Calculated maximum zone-centre phonon frequency without LO shift, mean nearest-neighbour distance, density and minimum optical phonon frequency for crystals of space group Amm2 that contain oxygen

The table below lists the maximum zone-centre phonon frequency without LO shift, mean nearest-neighbour distance, density and minimum optical phonon frequency of 11 crystals of space group Amm2 that contain oxygen, all calculated with SevenNet-l3i5 in SevenNet.

```json
[
  {"crystal": "KLaZr2O6", "max. phonon at Γ, no LO shift (cm⁻¹)": 723, "mean nearest-neighbour distance (Å)": 2.1982, "density (g/cm³)": 5.136, "min. optical phonon at Γ (cm⁻¹)": -35},
  {"crystal": "KLaHf2O6", "max. phonon at Γ, no LO shift (cm⁻¹)": 741, "mean nearest-neighbour distance (Å)": 2.1879, "density (g/cm³)": 7.412, "min. optical phonon at Γ (cm⁻¹)": -27},
  {"crystal": "BaCaNb2O6", "max. phonon at Γ, no LO shift (cm⁻¹)": 600, "mean nearest-neighbour distance (Å)": 2.1659, "density (g/cm³)": 5.487, "min. optical phonon at Γ (cm⁻¹)": -64},
  {"crystal": "K2NbSbO6", "max. phonon at Γ, no LO shift (cm⁻¹)": 751, "mean nearest-neighbour distance (Å)": 2.1472, "density (g/cm³)": 4.871, "min. optical phonon at Γ (cm⁻¹)": 111},
  {"crystal": "Ca2ZrSnO6", "max. phonon at Γ, no LO shift (cm⁻¹)": 775, "mean nearest-neighbour distance (Å)": 2.1169, "density (g/cm³)": 4.505, "min. optical phonon at Γ (cm⁻¹)": -155},
  {"crystal": "BaSrTi2O6", "max. phonon at Γ, no LO shift (cm⁻¹)": 685, "mean nearest-neighbour distance (Å)": 2.0770, "density (g/cm³)": 5.344, "min. optical phonon at Γ (cm⁻¹)": -41},
  {"crystal": "KLaTi2O6", "max. phonon at Γ, no LO shift (cm⁻¹)": 716, "mean nearest-neighbour distance (Å)": 2.0704, "density (g/cm³)": 4.983, "min. optical phonon at Γ (cm⁻¹)": 60},
  {"crystal": "BaTiO3", "max. phonon at Γ, no LO shift (cm⁻¹)": 553, "mean nearest-neighbour distance (Å)": 2.0704, "density (g/cm³)": 5.706, "min. optical phonon at Γ (cm⁻¹)": 14},
  {"crystal": "Ca2TiPbO6", "max. phonon at Γ, no LO shift (cm⁻¹)": 740, "mean nearest-neighbour distance (Å)": 2.0094, "density (g/cm³)": 5.003, "min. optical phonon at Γ (cm⁻¹)": -84},
  {"crystal": "MgNb2SnO8", "max. phonon at Γ, no LO shift (cm⁻¹)": 840, "mean nearest-neighbour distance (Å)": 1.9373, "density (g/cm³)": 4.383, "min. optical phonon at Γ (cm⁻¹)": -150},
  {"crystal": "KAgH2O2", "max. phonon at Γ, no LO shift (cm⁻¹)": 3686, "mean nearest-neighbour distance (Å)": 1.5171, "density (g/cm³)": 3.588, "min. optical phonon at Γ (cm⁻¹)": -322}
]
```

Of all the crystals in the table, KAgH2O2 has the highest maximum zone-centre phonon frequency without LO shift at 3686 cm⁻¹, while BaTiO3 has the lowest at 553 cm⁻¹. On the whole, the density runs against the maximum zone-centre phonon frequency without LO shift: where the maximum zone-centre phonon frequency without LO shift is higher, the density tends to be lower. KLaHf2O6 and BaSrTi2O6 break the pattern: KLaHf2O6 has the higher maximum zone-centre phonon frequency without LO shift of the two (741 cm⁻¹ versus 685 cm⁻¹), and still its density (7.412 g/cm³) is higher than that of BaSrTi2O6 (5.344 g/cm³). Although the maximum zone-centre phonon frequency without LO shift of KLaHf2O6 (741 cm⁻¹) is almost equal to that of Ca2TiPbO6 (740 cm⁻¹), the two crystals differ markedly in density: 7.412 g/cm³ against 5.003 g/cm³. The series KLaTi2O6 716 cm⁻¹, KLaZr2O6 723 cm⁻¹, KLaHf2O6 741 cm⁻¹ replaces one element by the next heavier one in its group, and the maximum zone-centre phonon frequency without LO shift increases each time. Any row of the table that contains a negative frequency marks an imaginary mode, and a structure with such a mode is not stable in the arrangement shown.